Crystals of space group P3m1 that contain tungsten: mean nearest-neighbour distance and formation energy

We report the mean nearest-neighbour distance and formation energy of 19 crystals of space group P3m1 that contain tungsten, calculated at the PET-OMAD-S level with UPET.

| crystal | mean nearest-neighbour distance (Å) | formation energy (eV/atom) |
|---|---|---|
| WGeC2 | 1.996 | 0.63 |
| NbW | 2.711 | 0.38 |
| TaW | 2.730 | 0.35 |
| TaWC2 | 2.021 | 0.27 |
| WMoSi2C4 | 1.928 | 0.19 |
| NbWSi2C4 | 1.938 | 0.13 |
| Ti2TaW3 | 2.710 | -0.06 |
| Ta2WMo2C5 | 2.191 | -0.26 |
| TaW2MoN4 | 1.966 | -0.39 |
| HfVWC3 | 2.150 | -0.47 |
| TaWN2 | 1.963 | -0.52 |
| TiWC | 2.108 | -0.54 |
| HfTa4WC6 | 2.214 | -0.62 |
| TaWMo3N5 | 2.163 | -0.65 |
| ZrHfWC3 | 2.245 | -0.67 |
| Ta2W3C2N3 | 2.184 | -0.69 |
| WSiN2 | 1.820 | -0.70 |
| TaWMoN3 | 2.172 | -0.73 |
| Ta2WMoN4 | 2.166 | -0.90 |

Among all entries, TaW has the largest mean nearest-neighbour distance at 2.730 Å, while WSiN2 has the smallest at 1.820 Å. In this set, mean nearest-neighbour distance and formation energy appear unrelated. The mean nearest-neighbour distance barely separates WMoSi2C4 (1.928 Å) from TaWN2 (1.963 Å), whereas the formation energy does (0.19 eV/atom versus -0.52 eV/atom).